### Crystals that contain yttrium: density, formation energy and band gap

Here we look at 12 crystals that contain yttrium. For each one, the density, formation energy and band gap were calculated with PBEsol, using Quantum ESPRESSO. With PBEsol, calculated band gaps usually come out smaller than the measured values. Bear in mind that these calculations cannot show whether every one of these crystals can be made. Some of them exist only on paper.

| crystal | density (g/cm³) | formation energy (eV/atom) | band gap (eV) |
|---|---|---|---|
| LaYSc2O6 (P-3m1) | 4.9 | -3.57 | 3.26 |
| LaY3O6 (R-3) | 5.6 | -3.57 | 4.10 |
| YAlO3 (P6_3/mmc) | 4.7 | -3.34 | 3.61 |
| YAl2InO6 (Cm) | 4.8 | -2.81 | 3.00 |
| Y2ScCu3O6 (C2/m) | 5.0 | -2.42 | 2.46 |
| Na3YCl6 (P2_1/c) | 2.5 | -2.06 | 5.18 |
| YScGa2N4 (P4mm) | 6.0 | -1.00 | 0.42 |
| LaYRu4Si4 (Cmmm) | 7.4 | -0.91 | 0.00 |
| Y3Sc3FeSb2 (Amm2) | 5.5 | -0.62 | 0.00 |
| Y2InPdSn4 (P4/mmm) | 7.9 | -0.61 | 0.00 |
| Y3Zn2Tl (P-3m1) | 7.1 | -0.38 | 0.00 |
| YSc3Ag4 (Im-3m) | 6.7 | -0.30 | 0.00 |

There is a tendency here: the larger the band gap, the lower the formation energy. It does not hold for every pair. Compare Na3YCl6 with LaYSc2O6. Although Na3YCl6 has the larger band gap of the two (5.18 eV and 3.26 eV), its formation energy of -2.06 eV/atom is higher than the -3.57 eV/atom of LaYSc2O6. Averaged over the 5 crystals that contain oxygen, the formation energy is -3.14 eV/atom, compared with -0.84 eV/atom for the remaining crystals.